### Computed density and volume per atom, elemental crystals

Calculated values of density and volume per atom follow for 14 elemental crystals. Method: PBE. Program: VASP 6.6.1.

| crystal | structure | density (g/cm³) | volume per atom (Å³) |
|---|---|---|---|
| Cu | C2/m | 8.8 | 12.04 |
| Cu | C2/c | 8.6 | 12.34 |
| Fe | Pm-3n | 8.1 | 11.50 |
| Nb | R32 | 7.3 | 21.20 |
| Ge | R32 | 5.2 | 23.41 |
| P | I4_122 | 3.4 | 15.06 |
| C | I-42m | 3.2 | 6.23 |
| Si | P2_12_12 | 2.6 | 18.10 |
| B | P2_12_12 | 2.3 | 7.80 |
| B | P4_3 | 2.3 | 7.92 |
| B | Cccm | 2.2 | 8.01 |
| P | P6_122 | 2.1 | 24.34 |
| Be | R32 | 1.8 | 8.21 |
| Ca | Cmmm | 1.6 | 41.95 |

In this set, the density does not follow the volume per atom in any clear way. To get the density, divide the mean atomic mass by the volume per atom. If these are in u and Å³, a factor of 1.6605 converts the result to g/cm³. At the top of the range in density stands Cu (C2/m), with 8.8 g/cm³. At the bottom stands Ca, with 1.6 g/cm³.